For 12 crystals that contain molybdenum, the table gives the mean nearest-neighbour distance and formation energy as calculated with LDA in CP2K 2026.2. The formula gives the mean atomic mass directly, independent of the calculations.

```
crystal	mean atomic mass (u)	mean nearest-neighbour distance (Å)	formation energy (eV/atom)
Mo2Te3Se (P-6m2)	108.9	2.6615	-0.3036
MoTeSe (C2/m)	100.8	2.5738	-0.4337
GaMoAs (I4mm)	80.2	2.6323	-0.2682
Mo3Se5S (Cm)	79.4	2.4535	-0.7512
MoN (NiAs type)	55.0	2.1522	-0.8434
MoC (NiAs type)	54.0	2.1815	-0.0164
MoB (I4_1/amd)	53.4	2.0692	-0.5658
MoS2 (R-3m)	53.4	2.4018	-0.8400
Ti3MoSi4 (Pmmm)	44.0	2.5383	-0.4817
VMoSi4 (Cmme)	43.2	2.5318	-0.4998
TiMoSi4 (F222)	42.7	2.4824	-0.5589
CaMoO4 (I4_1/a)	33.3	1.8841	-2.7681
```

The mean nearest-neighbour distance and the formation energy mostly go up together in this table. Compare Ti3MoSi4 and MoC. The mean nearest-neighbour distance of Ti3MoSi4 is larger, 2.5383 Å against 2.1815 Å, but its formation energy is lower: −0.4817 eV/atom against −0.0164 eV/atom. We find the largest mean nearest-neighbour distance for Mo2Te3Se, at 2.6615 Å, and the smallest mean nearest-neighbour distance for CaMoO4, at 1.8841 Å.